For each of 13 crystals of space group P4/mmm, volume per atom and density are given. These were obtained with PBE, run in the unnamed code.

```
crystal   volume per atom (Å³)  density (g/cm³)
MgZrH4                     8.9             3.73
ZnBrF5                    11.7             4.89
AlRu5                     13.9            10.62
Al2H                      14.2             2.14
GaMo                      15.3             8.99
GaInN                     16.7             6.57
Ba2SnC6                   16.8             5.11
AlGa3N2                   18.8             3.90
ScAl4As                   23.5             2.68
NbMo3Te2                  24.2             7.28
Bi3F                      25.8            10.41
B3As5                     30.6             2.76
Sc5Mo                     36.7             2.42
```

The density and the volume per atom appear unrelated here. Density = mean atomic mass / volume per atom. For mass in u and volume in Å³, a factor of 1.6605 converts the result to g/cm³. Sc5Mo has the largest volume per atom in the table, at 36.7 Å³. MgZrH4 has the smallest, at 8.9 Å³.